Table: work function and mean nearest-neighbour distance, films with (11-20) faces that contain lead

Calculated work function and mean nearest-neighbour distance for 8 films with (11-20) faces that contain lead (PBE, CP2K).

```
crystal          crystal structure                     film  work function (eV)  mean nearest-neighbour distance (Å)
SnPbTe2(11-20)                R-3m                    6.9 Å               4.409                               3.1555
Y3Ga4Pb2(11-20)                  –  13 Å, Pb at the surface               3.949                               2.7658
Pb2PF(11-20)                  R-3m                    6.2 Å               4.203                               2.6616
SnPbSe2(11-20)                R-3m                    6.5 Å               4.286                               2.9677
TlPb(11-20)                      –  10 Å, Pb at the surface               3.563                               3.3678
InTl3Pb2(11-20)                  –  10 Å, In at the surface               3.686                               3.3691
Tl3SnPb2(11-20)                  –  10 Å, Sn at the surface               3.661                               3.3337
SiGe2Pb(11-20)                P3m1                    6.3 Å               4.631                               2.5293
```

Where the work function is larger, the mean nearest-neighbour distance tends to be smaller. Compare SnPbTe2(11-20) with Y3Ga4Pb2(11-20): SnPbTe2(11-20) has the larger work function (4.409 eV against 3.949 eV) but the larger mean nearest-neighbour distance (3.1555 Å against 2.7658 Å). Split by whether they contain thallium: 3 crystals do, with a mean work function of 3.637 eV, and the rest average 4.296 eV. Range of work function: from 3.563 eV for TlPb(11-20) up to 4.631 eV for SiGe2Pb(11-20).